We calculated the effective electron mass and band gap of 9 crystals that contain silicon using SCAN as implemented in VASP, and the results are collected in the following table.

```
crystal     structure  electron mass (mₑ)  band gap (eV)
HfSiC2           P3m1                0.37            1.5
SiSe2          P3_221                0.46            2.0
BaNa2SiSe4      I-42m                0.44            2.7
SnSiO4             Cc                0.51            3.6
SnSiO4          F-43m                0.51            3.7
KGaSiO4          P6_3                0.48            4.6
Mg4HfSiO8       F-43m                0.39            5.2
Si3GeO8            C2                0.59            5.4
SiO2           P6_222                0.52            6.2
```

The effective electron mass is largest for Si3GeO8 (0.59 mₑ) and smallest for HfSiC2 (0.37 mₑ). A larger band gap is mostly found in crystals whose effective electron mass is also larger. Not all pairs follow the trend. For SnSiO4 (Cc), the effective electron mass is larger than for Mg4HfSiO8 (0.51 mₑ against 0.39 mₑ), while the band gap of SnSiO4 (Cc) (3.6 eV) is smaller than that of Mg4HfSiO8 (5.2 eV).